This entry gives the calculated minimum direct gap and mean nearest-neighbour distance for 6 crystals that contain phosphorus, obtained with PBE in GPAW 26.7.0. The formula gives the mean atomic mass directly. It is not an outcome of the calculations.

```
crystal,minimum direct gap (eV),mean nearest-neighbour distance (Å),mean atomic mass (u)
MgGeP2 (I-42d),1.535,2.41,39.7
P2TeO8 (Pnnm),0.157,1.59,28.9
K3PBr6 (Fm-3m),2.546,2.92,62.8
Al2Ga2As3P (P-4m2),1.035,2.46,56.1
Tl3PBr6 (Fm-3m),0.620,2.91,112.4
Ga3AsP2 (P3m1),0.872,2.42,57.7
```

At 2.92 Å, the mean nearest-neighbour distance of K3PBr6 is the largest in the table. The smallest mean nearest-neighbour distance belongs to P2TeO8, with 1.59 Å. Crystals with a larger mean nearest-neighbour distance tend to have a higher mean atomic mass as well, though not in every case. Compared with Tl3PBr6, K3PBr6 has a larger mean nearest-neighbour distance (2.92 Å against 2.91 Å) and still a mean atomic mass that is lower (62.8 u against 112.4 u).